The following table gives the band gaps of 12 crystals of three elements. The values are results of G0W0@PBEsol calculations carried out in VASP. The structures used here come from an earlier relaxation carried out with r2SCAN. Unlike the other quantities, the mean atomic mass requires no calculation beyond the formula.

```
crystal           band gap (eV)  mean atomic mass (u)
Cd4Se3S (P3m1)            1.215                 89.83
Al3InSb4 (P-43m)          1.314                 85.35
BaSrS3 (I4_1md)           2.877                 64.23
TlCu7O4 (C2/m)            0.768                 59.43
ZrHfO4 (Pmmn)             5.955                 55.62
RbNbO3 (Amm2)             3.905                 45.27
Zn3BeS4 (P3m1)            3.812                 41.67
AlGa5N6 (R3)              3.569                 38.30
Sc5GaN6 (P-6m2)           2.227                 31.55
Sc3AlN4 (Pmmm)            1.212                 27.23
GaBN2 (P-4m2)             4.373                 27.14
AlBP2 (Pmn2_1)            1.217                 24.93
```

The largest band gap belongs to ZrHfO4 (5.955 eV) and the smallest to TlCu7O4 (0.768 eV). Between band gap and mean atomic mass the table reveals no consistent trend. For Cd4Se3S and AlBP2 the band gap is nearly equal (1.215 eV, 1.217 eV), while the mean atomic mass differs markedly (89.83 u, 24.93 u).